## Crystals that contain niobium compared by effective hole mass and mean nearest-neighbour distance

The table covers 9 crystals that contain niobium. Each row gives effective hole mass and mean nearest-neighbour distance as calculated with LDA, using GPAW 26.7.0.

```
crystal                hole mass (mₑ)  mean nearest-neighbour distance (Å)
Ba2NbAlO6 (Fm-3m)                 1.1                                 2.12
NbAg3S4 (P-43m)                   0.7                                 2.38
KNbO2 (P6_3/mmc)                  0.5                                 2.23
LuNbO4 (I4_1/amd)                 1.4                                 1.88
KBaZrNbO6 (F-43m)                 1.3                                 2.16
LiNbS2 (P6_3/mmc)                 0.6                                 2.47
LuNbSi2O8 (I-4m2)                 3.4                                 1.71
NbIrS (Pmn2_1)                    0.4                                 2.39
NbRuBi (half-Heusler)             0.6                                 2.68
```

I see a tendency for the mean nearest-neighbour distance to be smaller in crystals whose effective hole mass is larger. NbRuBi and NbIrS go against this: NbRuBi has the larger effective hole mass (0.6 mₑ against 0.4 mₑ), yet its mean nearest-neighbour distance is larger, 2.68 Å against 2.39 Å. Averaged over the crystals that contain oxygen, 5 in all, the effective hole mass is 1.5 mₑ. For the rest it is 0.6 mₑ.